**Computed transverse speed of sound and mean nearest-neighbour distance of crystals that contain aluminium**

This memo covers 10 crystals that contain aluminium. For each, transverse speed of sound and mean nearest-neighbour distance were calculated with PET-OMat-S, using UPET.

| crystal | structure | transverse speed of sound (km/s) | mean nearest-neighbour distance (Å) |
|---|---|---|---|
| V2AlN | P6_3/mmc | 4.6 | 2.1824 |
| YSc2AlN4 | C2/m | 5.1 | 2.2046 |
| V3Al2WC2 | P3m1 | 4.2 | 2.2126 |
| HfTi3Al2C2 | P3m1 | 4.3 | 2.3321 |
| AlNiPt | P3m1 | 2.3 | 2.4922 |
| Al6Sb3AsP2 | Pmm2 | 3.1 | 2.5006 |
| Al6Pt6W | Cm | 2.2 | 2.5445 |
| TiAlCoRh | Pmmm | 3.0 | 2.5765 |
| Al3Cu2Sn | Fmm2 | 2.2 | 2.6111 |
| Al2Au | CdI2 type | 2.3 | 2.6908 |

In most cases, a higher transverse speed of sound goes with a smaller mean nearest-neighbour distance. Compare Al2Au and Al6Pt6W. Transverse speed of sound: 2.3 km/s and 2.2 km/s. Mean nearest-neighbour distance: 2.6908 Å and 2.5445 Å. So Al2Au has the higher transverse speed of sound but the larger mean nearest-neighbour distance.